Calculated lattice parameter a and density for crystals with the cubic Laves structure

Below you will find lattice parameter a and density of 10 crystals with the cubic Laves structure. The numbers come from PBEsol calculations run in VASP 6.6.1.

| crystal | a (Å) | density (g/cm³) |
|---|---|---|
| GdFe2 | 7.126 | 9.872 |
| ThMg2 | 8.465 | 6.145 |
| GdCd2 | 8.259 | 9.010 |
| Au2P | 7.601 | 12.852 |
| GdMg2 | 8.501 | 4.451 |
| GdRu2 | 7.469 | 11.456 |
| NaBi2 | 9.296 | 7.291 |
| NbFe2 | 6.684 | 9.100 |
| BaAl2 | 8.394 | 4.297 |
| NaAu2 | 7.797 | 11.683 |

The density is highest for Au2P, at 12.852 g/cm³, and lowest for BaAl2, at 4.297 g/cm³. Sorting by density mostly sorts by lattice parameter a in reverse: crystals with a higher density generally show a smaller lattice parameter a. Au2P and NbFe2 are a case where it does not hold. Au2P has 12.852 g/cm³ for density and NbFe2 has 9.100 g/cm³, yet the lattice parameter a of Au2P is larger, at 7.601 Å against 6.684 Å.